The table below holds the lattice parameter a, bulk modulus, elastic constant C33 and formation energy for 8 crystals of space group P4/mmm that contain boron. All values are computed with PET-MAD-S 1.6 in UPET.

| crystal | a (Å) | bulk modulus (GPa) | C33 (GPa) | formation energy (eV/atom) |
|---|---|---|---|---|
| SnPbB12 | 4.1697 | 159 | 388.3 | 0.1376 |
| TiNbB2 | 3.2456 | 191 | 423.8 | -0.5347 |
| Mg3BN3 | 3.0926 | 118 | 294.4 | -1.0207 |
| TaNbB2 | 3.2636 | 241 | 517.7 | -0.6950 |
| LaCd2Ru2B | 4.2616 | 128 | 179.1 | -0.1971 |
| ScBN2 | 2.9757 | 211 | 364.6 | -0.0962 |
| GePbB12 | 4.1521 | 150 | 363.4 | 0.2210 |
| ZrHfB2 | 3.4444 | 158 | 318.4 | -0.4662 |

Of all the crystals here, TaNbB2 has the highest bulk modulus (241 GPa) and Mg3BN3 the lowest bulk modulus (118 GPa). Crystals with a higher elastic constant C33 mostly have a higher bulk modulus as well.

Compare SnPbB12 with ScBN2. With 388.3 GPa against 364.6 GPa, SnPbB12 has a higher elastic constant C33, yet its bulk modulus of 159 GPa is lower than the 211 GPa of ScBN2. With elastic constant C33 values of 364.6 GPa and 363.4 GPa, ScBN2 and GePbB12 are almost alike in this respect. Their bulk modulus values, 211 GPa and 150 GPa, are not.